Each row of the table below is one of 6 elemental crystals. The columns give the density and volume per atom, which we calculated with MS2 in GPAW.

```
crystal        density (g/cm³)  volume per atom (Å³)
C (P6_3/mmc)               3.6                   5.6
I (Fmmm)                   5.2                  40.4
As (R-3m)                  5.9                  21.0
Sn (I4_1/amd)              7.4                  26.5
Ru (hcp)                  12.6                  13.3
Os (hcp)                  23.0                  13.7
```

In this set of crystals, the density told us little about the volume per atom. We saw no clear pattern between them. To get the density, we divided the mean atomic mass in u by the volume per atom in Å³ and multiplied the result by 1.6605, which gave the density in g/cm³. The largest volume per atom in the table belonged to I, with 40.4 Å³, and the smallest to C, with 5.6 Å³.